### Mean nearest-neighbour distance, density of states near the Fermi level and density of crystals of space group Pm that contain tin from calculation

For 9 crystals of space group Pm that contain tin, the mean nearest-neighbour distance, density of states near the Fermi level and density given below were calculated with PBE using VASP.

```json
[
  {"crystal": "Ge2Sn5C", "mean nearest-neighbour distance (Å)": 2.410, "DOS within 0.2 eV of the Fermi level (states/eV per atom)": 0.2, "density (g/cm³)": 5.588},
  {"crystal": "Ni2Pd2Si3Sn", "mean nearest-neighbour distance (Å)": 2.374, "DOS within 0.2 eV of the Fermi level (states/eV per atom)": 0.3, "density (g/cm³)": 7.396},
  {"crystal": "In3Ag2AuSn2", "mean nearest-neighbour distance (Å)": 2.834, "DOS within 0.2 eV of the Fermi level (states/eV per atom)": 0.4, "density (g/cm³)": 8.410},
  {"crystal": "Ni3PtSi2Sn2", "mean nearest-neighbour distance (Å)": 2.412, "DOS within 0.2 eV of the Fermi level (states/eV per atom)": 0.3, "density (g/cm³)": 8.926},
  {"crystal": "Cu2AgSn", "mean nearest-neighbour distance (Å)": 2.708, "DOS within 0.2 eV of the Fermi level (states/eV per atom)": 0.3, "density (g/cm³)": 8.982},
  {"crystal": "In2Au3Sn3", "mean nearest-neighbour distance (Å)": 2.871, "DOS within 0.2 eV of the Fermi level (states/eV per atom)": 0.4, "density (g/cm³)": 9.774},
  {"crystal": "Ni3Pd3Sn2", "mean nearest-neighbour distance (Å)": 2.669, "DOS within 0.2 eV of the Fermi level (states/eV per atom)": 0.6, "density (g/cm³)": 10.256},
  {"crystal": "Ag2AuSn", "mean nearest-neighbour distance (Å)": 2.962, "DOS within 0.2 eV of the Fermi level (states/eV per atom)": 0.3, "density (g/cm³)": 11.340},
  {"crystal": "Cu3Au2PdSn2", "mean nearest-neighbour distance (Å)": 2.722, "DOS within 0.2 eV of the Fermi level (states/eV per atom)": 0.3, "density (g/cm³)": 11.531}
]
```

Ag2AuSn has the largest mean nearest-neighbour distance in the table, 2.962 Å, and Ni2Pd2Si3Sn the smallest, 2.374 Å. Crystals with a higher density mostly have a larger mean nearest-neighbour distance as well. Ni3Pd3Sn2 and In3Ag2AuSn2 go against this tendency: Ni3Pd3Sn2 has the higher density (10.256 g/cm³ against 8.410 g/cm³), yet its mean nearest-neighbour distance, 2.669 Å, is smaller than that of In3Ag2AuSn2, 2.834 Å. Some of the crystals here exist only on paper. Calculations of this type do not decide whether they can be made.